**Band gaps of crystals that contain oxygen**

Using GPAW, I obtained the band gaps of 8 crystals that contain oxygen at the r2SCAN level. These calculated values are listed in the table. Before these calculations, I had relaxed all structures with r2SCAN+rVV10. The mean atomic mass is given for reference and comes from the chemical formula, not from any calculation.

| crystal | structure | mean atomic mass (u) | band gap (eV) |
|---|---|---|---|
| B2O3 | R-3c | 14 | 5.43 |
| CdSnO2 | P4mm | 66 | 0.62 |
| MgO | rock salt | 20 | 5.86 |
| ZnSnO2 | P4mm | 54 | 1.73 |
| GeO | P4/nmm | 44 | 1.06 |
| SnO | Cmce | 67 | 1.63 |
| CoH2O2 | P-3m1 | 19 | 0.00 |
| SnO | Pmn2_1 | 67 | 1.67 |

Knowing the band gap of a crystal here gives no clear indication of its mean atomic mass. The calculated band gap is smallest for CoH2O2, with 0.00 eV, and largest for MgO, with 5.86 eV.